## Crystals that contain tellurium: band gap, effective electron mass and effective hole mass

The band gap, effective electron mass and effective hole mass of 10 crystals that contain tellurium follow. They were calculated with GPAW 26.7.0, using PBE+D3. The geometries come from an earlier relaxation with PBEsol. Mean atomic mass comes from the chemical formula alone, not from the calculations.

<table>
<tr><th>crystal</th><th>structure</th><th>band gap (eV)</th><th>mean atomic mass (u)</th><th>electron mass (mₑ)</th><th>hole mass (mₑ)</th></tr>
<tr><td>MgTe2</td><td>Pa-3</td><td>1.0</td><td>93.2</td><td>0.43</td><td>0.60</td></tr>
<tr><td>Mg2ZnHgTe4</td><td>Cm</td><td>1.0</td><td>103.1</td><td>0.11</td><td>0.31</td></tr>
<tr><td>BeTe</td><td>zinc blende</td><td>3.0</td><td>68.3</td><td>0.29</td><td>0.27</td></tr>
<tr><td>MgCdTe2</td><td>R3m</td><td>1.4</td><td>98.0</td><td>0.11</td><td>0.26</td></tr>
<tr><td>Cd4TeS3</td><td>Cm</td><td>0.5</td><td>84.2</td><td>0.10</td><td>0.26</td></tr>
<tr><td>Zn6Te3SeS2</td><td>P-4m2</td><td>1.0</td><td>76.5</td><td>0.12</td><td>0.23</td></tr>
<tr><td>Zn2TeSe</td><td>P3m1</td><td>0.6</td><td>84.3</td><td>0.10</td><td>0.23</td></tr>
<tr><td>CdTe</td><td>wurtzite</td><td>0.8</td><td>120.0</td><td>0.07</td><td>0.19</td></tr>
<tr><td>Cd4Te3S</td><td>Cm</td><td>0.5</td><td>108.1</td><td>0.07</td><td>0.18</td></tr>
<tr><td>ZnCdTe2</td><td>R3m</td><td>0.8</td><td>108.2</td><td>0.08</td><td>0.18</td></tr>
</table>

Crystals that contain cadmium: 5 entries, mean effective electron mass 0.09 mₑ. All others: mean effective electron mass 0.21 mₑ. As a rule, the effective electron mass is larger where the effective hole mass is larger. The rule is not strict. An exception: Cd4TeS3 has a larger effective hole mass than Zn6Te3SeS2 (0.26 mₑ against 0.23 mₑ). Its effective electron mass is smaller all the same (0.10 mₑ against 0.12 mₑ).